## Data set: phonon-limited resistivity at 300 K and volume per atom of crystals that contain nickel

Each row holds one of 16 crystals that contain nickel, with its phonon-limited resistivity at 300 K and volume per atom as calculated by PBEsol in the unnamed code.

```json
[
  {"crystal": "Al3NiRu2 (Cmmm)", "resistivity from phonons at 300 K (μΩ cm)": 5.21, "volume per atom (Å³)": 12.7},
  {"crystal": "ZnNiSb (half-Heusler)", "resistivity from phonons at 300 K (μΩ cm)": 7.66, "volume per atom (Å³)": 16.7},
  {"crystal": "AlNiRh (P3m1)", "resistivity from phonons at 300 K (μΩ cm)": 9.84, "volume per atom (Å³)": 12.6},
  {"crystal": "Al3NiCuIr (P4mm)", "resistivity from phonons at 300 K (μΩ cm)": 10.61, "volume per atom (Å³)": 12.7},
  {"crystal": "Al3Ni2Pt (P4/mmm)", "resistivity from phonons at 300 K (μΩ cm)": 11.49, "volume per atom (Å³)": 12.6},
  {"crystal": "HfNi2Si2 (I4/mmm)", "resistivity from phonons at 300 K (μΩ cm)": 12.02, "volume per atom (Å³)": 13.2},
  {"crystal": "GaNi5As (P4/mmm)", "resistivity from phonons at 300 K (μΩ cm)": 13.03, "volume per atom (Å³)": 11.8},
  {"crystal": "NbAl3Ni2 (P4/mmm)", "resistivity from phonons at 300 K (μΩ cm)": 13.21, "volume per atom (Å³)": 13.2},
  {"crystal": "NiPdSi2 (Pmc2_1)", "resistivity from phonons at 300 K (μΩ cm)": 13.75, "volume per atom (Å³)": 13.2},
  {"crystal": "TiAl2Ni (P4/mmm)", "resistivity from phonons at 300 K (μΩ cm)": 14.17, "volume per atom (Å³)": 13.7},
  {"crystal": "YNiBC (P4/nmm)", "resistivity from phonons at 300 K (μΩ cm)": 15.77, "volume per atom (Å³)": 11.8},
  {"crystal": "Ta2Al3Ni (P6_3/mmc)", "resistivity from phonons at 300 K (μΩ cm)": 16.94, "volume per atom (Å³)": 14.5},
  {"crystal": "YNi2 (cubic Laves)", "resistivity from phonons at 300 K (μΩ cm)": 21.65, "volume per atom (Å³)": 14.7},
  {"crystal": "InNi3N (Pm-3m)", "resistivity from phonons at 300 K (μΩ cm)": 32.10, "volume per atom (Å³)": 11.1},
  {"crystal": "CoNiGe2 (Pmc2_1)", "resistivity from phonons at 300 K (μΩ cm)": 49.57, "volume per atom (Å³)": 12.9},
  {"crystal": "NbNiGe (P6_3mc)", "resistivity from phonons at 300 K (μΩ cm)": 56.44, "volume per atom (Å³)": 14.1}
]
```

The phonon-limited resistivity at 300 K and the volume per atom show no clear relation in this table. The 7 crystals that contain aluminium have a mean phonon-limited resistivity at 300 K of 11.64 μΩ cm. The others average 24.67 μΩ cm.